## Films that contain palladium: density of states near the Fermi level and work function

The density of states near the Fermi level and work function in this table came from RPBE calculations run in VASP, one for each of the 7 films that contain palladium. We did not relax the structures in these runs. That had been done beforehand with PBE.

| crystal | crystal structure | film | DOS within 0.2 eV of the Fermi level (states/eV per atom) | work function (eV) |
|---|---|---|---|---|
| AuPdSn8(010) | C222 | 17.7 Å | 0.46 | 3.9 |
| PdTe2(10-10) | CdI2 type | 14.2 Å | 0.37 | 4.7 |
| MnZnPd2(110) | Pmmm | 9.0 Å | 0.39 | 4.4 |
| AuPd(110) | P4/nmm | 8.1 Å | 1.01 | 5.0 |
| Co2PdPt(110) | Pmmm | 8.7 Å | 1.26 | 4.9 |
| NiPd(11-20) | WC type | 8.1 Å | 1.59 | 4.5 |
| PdSe2(001) | Pa-3 | 6.3 Å | 0.24 | 5.0 |

Knowing the work function of a crystal in this set told us little about its density of states near the Fermi level.